### Minimum optical phonon frequency, Poisson's ratio and maximum zone-centre phonon frequency without LO shift of crystals that contain silicon

What the table holds is the minimum optical phonon frequency, Poisson's ratio and maximum zone-centre phonon frequency without LO shift of 11 crystals that contain silicon, and every value comes from a PET-OMAD-S+D3(BJ) calculation run in UPET.

| crystal | structure | min. optical phonon at Γ (cm⁻¹) | Poisson's ratio | max. phonon at Γ, no LO shift (cm⁻¹) |
|---|---|---|---|---|
| Zn2SiGeSb4 | I-4 | 50.74 | 0.293 | 343 |
| Zn2SiGeAs4 | I-4 | 67.00 | 0.268 | 392 |
| W2MoSi6 | C222 | 151.45 | 0.231 | 432 |
| Ru4Si3Ge | R3 | 132.44 | 0.301 | 439 |
| Zn2SiGeP4 | I-4 | 95.07 | 0.266 | 480 |
| Si5GeC4 | I-4 | 208.12 | 0.262 | 782 |
| NaAlSi2N4 | I-4 | 244.55 | 0.322 | 872 |
| TiSi3C4 | P3m1 | 121.03 | 0.269 | 873 |
| Si4GeC5 | R3m | 128.87 | 0.185 | 909 |
| Si3Ge3N8 | R-3m | 223.30 | 0.193 | 923 |
| TiSiGeN4 | Pm | 97.82 | 0.300 | 966 |

Nothing in the table has a Poisson's ratio above that of NaAlSi2N4, 0.322, or below that of Si4GeC5, 0.185. Here the Poisson's ratio doesn't say much about the maximum zone-centre phonon frequency without LO shift, and the two don't line up in any clear way. Look at this series, where one element moves down its group and nothing else changes: Zn2SiGeP4 0.266, Zn2SiGeAs4 0.268, Zn2SiGeSb4 0.293. The Poisson's ratio goes up every time. Now Zn2SiGeP4 and TiSi3C4 are almost equal in Poisson's ratio, 0.266 and 0.269, yet their maximum zone-centre phonon frequency without LO shift differs clearly, 480 cm⁻¹ against 873 cm⁻¹.